### Gap between filled and empty levels and maximum atomic spin moment, calculated for point defects in crystals that contain caesium

The table lists the gap between filled and empty levels and maximum atomic spin moment of 6 point defects in crystals that contain caesium, calculated with PBE+D3(BJ) in CP2K. All structures were relaxed with PBEsol before these calculations.

| crystal | crystal structure | defect | gap between filled and empty levels (eV) | max. spin moment of an atom (μB) |
|---|---|---|---|---|
| Cs2NaAlCl6 | Fm-3m | H interstitial, cell of 31 atoms | 0.795 | 0.3 |
| CsCl | rock salt | H interstitial, cell of 33 atoms | 2.745 | 0.9 |
| Cs2SiAs2 | Ibam | 25% Sn | 0.000 | 0.7 |
| CsICl2 | R-3m | Te-doped, cell of 32 atoms | 0.000 | 0.8 |
| CsAgO | I4/mmm | 25% Pb | 0.323 | 0.7 |
| Cs2SnBr6 | Fm-3m | 4.17% Se | 0.000 | 0.8 |

In this table the gap between filled and empty levels and the maximum atomic spin moment show no clear relation.